The table below lists 9 crystals that contain vanadium together with their formation energy, volume per atom, Fermi velocity and density, all of which were calculated with optB88-vdW in VASP.

| crystal | formation energy (eV/atom) | volume per atom (Å³) | mean Fermi velocity (×10⁵ m/s) | density (g/cm³) |
|---|---|---|---|---|
| VW3 (Cmmm) | −0.06 | 15.47 | 6.1 | 16.16 |
| TaVW2 (Pmmm) | −0.06 | 15.89 | 5.0 | 15.66 |
| TaVC2 (R-3m) | −0.59 | 10.22 | 4.6 | 10.39 |
| VRu (CsCl type) | −0.21 | 13.52 | 3.0 | 9.33 |
| VMoN2 (P-6m2) | −0.96 | 9.45 | 4.0 | 7.69 |
| VFe (CsCl type) | −0.17 | 11.78 | 2.8 | 7.53 |
| VAlMo (I4mm) | −0.21 | 14.87 | 2.7 | 6.47 |
| NbVC2 (P-6m2) | −0.42 | 12.05 | 4.2 | 5.78 |
| V2CN (P-6m2) | −0.84 | 10.36 | 3.9 | 5.13 |

- The table suggests that the Fermi velocity follows the density in the same direction, so that a higher density generally goes along with a higher Fermi velocity.
- VRu and NbVC2 run against this tendency. VRu has the higher density (9.33 g/cm³ against 5.78 g/cm³), while its Fermi velocity of 3.0 ×10⁵ m/s is lower than the 4.2 ×10⁵ m/s of NbVC2.
- Of all the crystals in the table, VW3 has the highest Fermi velocity, at 6.1 ×10⁵ m/s, whereas VAlMo has the lowest Fermi velocity, at 2.7 ×10⁵ m/s.